Table of maximum shift of a host atom, outward shift of the neighbours, defect formation energy and gap between filled and empty levels for point defects in crystals that contain tin

For 9 point defects in crystals that contain tin, the table gives maximum shift of a host atom, outward shift of the neighbours, defect formation energy and gap between filled and empty levels as calculated with r2SCAN in VASP.

```
crystal	crystal structure	defect	max. shift of a host atom (Å)	mean outward shift of neighbours (Å)	defect formation energy (eV)	gap between filled and empty levels (eV)
Sn3TeSe2	Immm	Se-on-Te antisite, cell of 30 atoms	0.1	-0.09	-0.37	0.12
Sn4Se3S5	R3m	S-on-Se antisite, cell of 24 atoms	0.0	-0.01	-0.11	0.98
Sn4PbTe5	I4/mmm	Sn vacancy (site 1 of 2), cell of 29 atoms	0.2	0.03	1.08	0.00
YAuSn	half-Heusler	Au vacancy, cell of 23 atoms	0.2	-0.11	1.83	0.00
PdSnS	Pca2_1	Sn-on-Pd antisite, cell of 24 atoms	0.2	0.13	2.01	0.00
Si3Sn	Pmn2_1	Si vacancy (next to 4 Si), cell of 31 atoms	2.2	-0.59	2.22	0.00
GeSn3O8	Pmmm	O vacancy (site 3 of 4), cell of 23 atoms	0.3	-0.06	4.61	1.17
HfGe2SnO8	Cmm2	O vacancy (site 2 of 4), cell of 23 atoms	0.5	-0.04	5.04	1.55
Si3Sn3N8	C2	Sn vacancy (site 2 of 2), cell of 27 atoms	0.2	-0.08	7.38	0.51
```

A larger maximum shift of a host atom tends to go with a higher defect formation energy. Exceptions exist. For the Si vacancy in Si3Sn, the maximum shift of a host atom is 2.2 Å and the defect formation energy 2.22 eV, for the Sn vacancy in Si3Sn3N8 they are 0.2 Å and 7.38 eV, so the maximum shift of a host atom of the Si vacancy in Si3Sn is larger while its defect formation energy is lower. The highest defect formation energy in the table belongs to the Sn vacancy in Si3Sn3N8, 7.38 eV, the lowest to the Se-on-Te antisite in Sn3TeSe2, −0.37 eV.

The energies given are for neutral defects whose atoms come from or go to the pure elements.